### Computed maximum gap near the Fermi level and maximum shift of a host atom of point defects in crystals that contain tantalum

Let's look at 6 point defects in crystals that contain tantalum. We use GPAW 26.7.0 with PBEsol to calculate their maximum gap near the Fermi level and maximum shift of a host atom, and the table sums them up.

| crystal | crystal structure | defect | max. gap near the Fermi level (eV) | max. shift of a host atom (Å) |
|---|---|---|---|---|
| TaNb2VO10 | P-4 | Ta-on-Nb antisite, cell of 28 atoms | 2.1 | 0.03 |
| Na3TaS4 | P-43m | S vacancy, cell of 31 atoms | 1.8 | 0.28 |
| TaNbO5 | Immm | Cu interstitial, cell of 29 atoms | 0.5 | 0.61 |
| YScTa2O8 | P2 | O vacancy (next to 2 Ta and 1 Y), cell of 23 atoms | 2.5 | 0.11 |
| ZrTaS4 | – | S-on-Ta antisite, sheet, cell of 36 atoms | 0.3 | 0.16 |
| TaCu3S4 | P-43m | F interstitial, cell of 33 atoms | 1.8 | 0.14 |

Maximum shift of a host atom and maximum gap near the Fermi level tend to pull in opposite directions here: a larger maximum shift of a host atom usually comes with a smaller maximum gap near the Fermi level. Not every pair follows it. The S vacancy in Na3TaS4 has a maximum shift of a host atom of 0.28 Å and the S-on-Ta antisite in ZrTaS4 one of 0.16 Å, but the maximum gap near the Fermi level of the S vacancy in Na3TaS4 is 1.8 eV, which is larger than the 0.3 eV of the S-on-Ta antisite in ZrTaS4. The maximum shift of a host atom runs from 0.03 Å for the Ta-on-Nb antisite in TaNb2VO10 up to 0.61 Å for the Cu interstitial in TaNbO5.